# Values of volume per atom and formation energy for crystals of space group R32

Listed are 14 crystals of space group R32 with their volume per atom and formation energy, each calculated with MACE-MPA-0 in MACE.

```json
[
  {"crystal": "CO2", "volume per atom (Å³)": 9.531, "formation energy (eV/atom)": -0.9612},
  {"crystal": "GdGa3B4O12", "volume per atom (Å³)": 9.974, "formation energy (eV/atom)": -2.5200},
  {"crystal": "LaTiAl2O6", "volume per atom (Å³)": 10.418, "formation energy (eV/atom)": -3.0994},
  {"crystal": "LaAl2AsO6", "volume per atom (Å³)": 10.725, "formation energy (eV/atom)": -2.6433},
  {"crystal": "YAlO3", "volume per atom (Å³)": 11.721, "formation energy (eV/atom)": -3.2418},
  {"crystal": "LaYGa2O6", "volume per atom (Å³)": 11.783, "formation energy (eV/atom)": -2.8095},
  {"crystal": "AlIn3O6", "volume per atom (Å³)": 11.987, "formation energy (eV/atom)": -2.0368},
  {"crystal": "Cu5Sn", "volume per atom (Å³)": 13.604, "formation energy (eV/atom)": 0.0185},
  {"crystal": "CaLaSn2O6", "volume per atom (Å³)": 13.922, "formation energy (eV/atom)": -2.4196},
  {"crystal": "BaAl2B2O7", "volume per atom (Å³)": 15.285, "formation energy (eV/atom)": -3.0036},
  {"crystal": "ZrHf2S3", "volume per atom (Å³)": 17.311, "formation energy (eV/atom)": -1.4907},
  {"crystal": "BaSc2B2O7", "volume per atom (Å³)": 18.141, "formation energy (eV/atom)": -3.1292},
  {"crystal": "SrLa2SnO6", "volume per atom (Å³)": 18.405, "formation energy (eV/atom)": -2.7115},
  {"crystal": "RbLiNb2S6", "volume per atom (Å³)": 21.957, "formation energy (eV/atom)": -0.8381}
]
```

In the table, the largest volume per atom belongs to RbLiNb2S6 (21.957 Å³) and the smallest volume per atom to CO2 (9.531 Å³). In this table, the formation energy and the volume per atom show no clear connection.